Calculated lattice parameter a and formation energy of crystals of space group Pm-3n

Here we collect 7 crystals of space group Pm-3n and their lattice parameter a and formation energy. Every value was calculated with LDA, using GPAW 26.7.0.

```
crystal  a (Å)  formation energy (eV/atom)
V3Ir     4.692                      -0.491
V3Pt     4.717                      -0.438
PtMo3    4.920                      -0.142
Nb3Ge    5.061                      -0.342
Nb3Ga    5.077                      -0.214
Nb3Sn    5.210                      -0.225
Nb3Pb    5.257                       0.031
```

On the whole, the formation energy and the lattice parameter a go up together: a higher formation energy tends to come with a larger lattice parameter a. PtMo3 and Nb3Sn do not follow this. The formation energy of PtMo3 is higher (-0.142 eV/atom versus -0.225 eV/atom), but its lattice parameter a of 4.920 Å is smaller than the 5.210 Å of Nb3Sn.